Formation energy, transverse speed of sound and Poisson's ratio of crystals of space group R3m from calculation

All values of formation energy, transverse speed of sound and Poisson's ratio in the table refer to 8 crystals of space group R3m and were computed with VASP at the PBEsol level.

| crystal | formation energy (eV/atom) | transverse speed of sound (km/s) | Poisson's ratio |
|---|---|---|---|
| Ge2TeSe | -0.161 | 2.31 | 0.220 |
| GeSn2N4 | 0.048 | 3.91 | 0.256 |
| ScAlIn2N4 | -0.709 | 4.22 | 0.257 |
| Ga3In2As4P | -0.252 | 2.59 | 0.269 |
| SrZrO2 | -2.501 | 2.75 | 0.299 |
| Mg2SeS | -1.305 | 2.46 | 0.358 |
| MgHg3Se2S2 | -0.462 | 1.50 | 0.373 |
| MgCdO2 | -1.816 | 2.38 | 0.379 |

Among the crystals in the table, GeSn2N4 has the highest formation energy (0.048 eV/atom), whereas SrZrO2 has the lowest (-2.501 eV/atom). Across the table, the Poisson's ratio generally runs opposite to the formation energy: where the formation energy is higher, the Poisson's ratio is usually lower. Not all pairs follow the trend. For MgHg3Se2S2, the formation energy is higher than for SrZrO2 (-0.462 eV/atom against -2.501 eV/atom), while the Poisson's ratio of MgHg3Se2S2 (0.373) is higher than that of SrZrO2 (0.299).